The table lists the density of states near the Fermi level, band gap and density of 8 crystals that contain oxygen. All values were calculated with PBEsol in VASP.

| crystal | DOS within 0.2 eV of the Fermi level (states/eV per atom) | band gap (eV) | density (g/cm³) |
|---|---|---|---|
| WSeO6 (P4/mmm) | 0.46 | 0.000 | 5.689 |
| ZnAlAuO4 (R3m) | 0.31 | 0.000 | 7.392 |
| InHgO (P4/mmm) | 0.40 | 0.000 | 9.713 |
| La2AsO2 (I4/mmm) | 0.23 | 0.000 | 6.159 |
| NaZr2GaO6 (P4/mmm) | 0.49 | 0.000 | 4.538 |
| MnCoSn2O6 (R3) | 0.61 | 0.000 | 6.432 |
| Sr2NbSnO6 (Pmm2) | 0.27 | 0.000 | 5.978 |
| NbSn2SbO6 (Pmm2) | 0.24 | 0.000 | 6.141 |

Sort the crystals by density of states near the Fermi level. The density then follows no clear trend. Keep in mind that some of these crystals exist only on paper. The calculations do not show which of them can be made.